The table below lists the Poisson's ratio, shear modulus and density of 11 crystals of space group P2/m. All values were calculated with LDA in CP2K.

```
crystal    Poisson's ratio  shear modulus (GPa)  density (g/cm³)
Bi4Te4SeS            0.249                23.85             7.88
BiSbTeSe2            0.246                27.60             7.24
BiSbTe3              0.246                24.67             7.22
Sb4Te4SeS            0.247                24.94             6.35
As4Te4SeS            0.241                25.83             6.11
Sb2TeSeS             0.243                28.97             6.07
GeSn3                0.250                29.71             5.91
ScAgI4               0.295                 9.01             5.56
InCuBr4              0.314                10.69             5.48
ZrSnSe2S2            0.283                20.74             5.20
Si3Ge                0.217                63.87             3.25
```

The density ranges from 3.25 g/cm³ for Si3Ge to 7.88 g/cm³ for Bi4Te4SeS. For these crystals the density and the Poisson's ratio appear unrelated, at least in any way that is clear from the table.

The densities here are likely slightly too high, because LDA usually gives volumes a little smaller than measured.